The change in volume per atom, density of states near the Fermi level and distance to the site's neighbours of point defects in crystals that contain indium from calculation

For 11 point defects in crystals that contain indium, the change in volume per atom, density of states near the Fermi level and distance to the site's neighbours listed in the table are results of calculations carried out with the unnamed code at the PBEsol level.

```
crystal     crystal structure                      defect  change in volume (%)  DOS within 0.4 eV of the Fermi level (states/eV per atom)  mean distance to neighbours (Å)
InNi                CsCl type  Zn-doped, cell of 32 atoms                  −1.3                                                       0.49                            2.607
In2FeS4                spinel  Br-doped, cell of 28 atoms                   1.5                                                       0.41                            2.450
Ti2InN               P6_3/mmc   B-doped, cell of 32 atoms                   1.7                                                       0.50                            2.137
In2Au            antifluorite  Hg-doped, cell of 24 atoms                   0.1                                                       0.33                            2.877
In3Pd2                  P-3m1  Cd-doped, cell of 30 atoms                  −0.1                                                       0.28                            2.768
Zr2InN               P6_3/mmc                       25% P                   5.2                                                       0.43                            2.484
In2NiAu                  C2/m                    11.1% Pt                   1.0                                                       0.40                            2.768
Nb3In                   Pm-3n  Al-doped, cell of 32 atoms                  −0.7                                                       1.29                            2.864
NaIn2TlC2               P-6m2  Zn-doped, cell of 24 atoms                  −1.1                                                       0.28                            3.542
InAs                rock salt  Pb-doped, cell of 32 atoms                   0.7                                                       0.53                            2.928
Ga2In2BiP3                 Cm                      25% Sn                  −0.2                                                       0.21                            2.684
```

Of the crystals in the table, Al-doped Nb3In has the highest density of states near the Fermi level, at 1.29 states/eV per atom, while Ga2In2BiP3 with 25% Sn has the lowest, at 0.21 states/eV per atom. Knowing the density of states near the Fermi level of a crystal in this set says little about its change in volume per atom, since the two vary without any evident pattern.